Mean nearest-neighbour distance and density of crystals of four elements

Calculations with PET-OMat-S in UPET 0.3.1 give the mean nearest-neighbour distance and density of 12 crystals of four elements, collected in the table below. The mean atomic mass is not a result of the calculations. It follows directly from the chemical formula.

```
crystal,structure,mean atomic mass (u),mean nearest-neighbour distance (Å),density (g/cm³)
Cs2NaVCl6,Fm-3m,55,2.713,3.2
Al5GaAs5P,Pmm2,51,2.450,3.7
Al2In2As3P,R3m,67,2.518,4.4
MgFe4NiO8,R3m,31,1.979,4.7
HfIn2SiO7,Cm,50,1.845,5.9
Al2In6AsN7,Cm,57,2.100,6.0
ErYCdAg,F-43m,119,3.185,7.9
Mn2GaInNi4,R-3m,66,2.482,8.5
Co3Pd2RuSi3,Amm2,64,2.333,8.5
TiFeCoPt,P4mm,89,2.519,10.9
HfTa2Nb2N5,I4/mmm,80,2.206,11.9
TaWMoC2,R3m,97,2.149,13.3
```

By and large, the higher the mean atomic mass, the higher the density. Cs2NaVCl6 and MgFe4NiO8 go against this tendency. Cs2NaVCl6 has the higher mean atomic mass (55 u against 31 u), yet its density is lower than that of MgFe4NiO8: 3.2 g/cm³ compared with 4.7 g/cm³.

Roomier packing explains it. In Cs2NaVCl6 the volume per atom is 28.848 Å³, while in MgFe4NiO8 it is 11.045 Å³, so Cs2NaVCl6 ends up less dense despite its heavier atoms. In mean atomic mass, Al2In2As3P and Mn2GaInNi4 hardly differ (67 u and 66 u), yet the density of Al2In2As3P is 4.4 g/cm³ while that of Mn2GaInNi4 is 8.5 g/cm³. Not every crystal listed here is guaranteed to be makeable. Calculations of this kind cannot settle that, and some exist only on paper.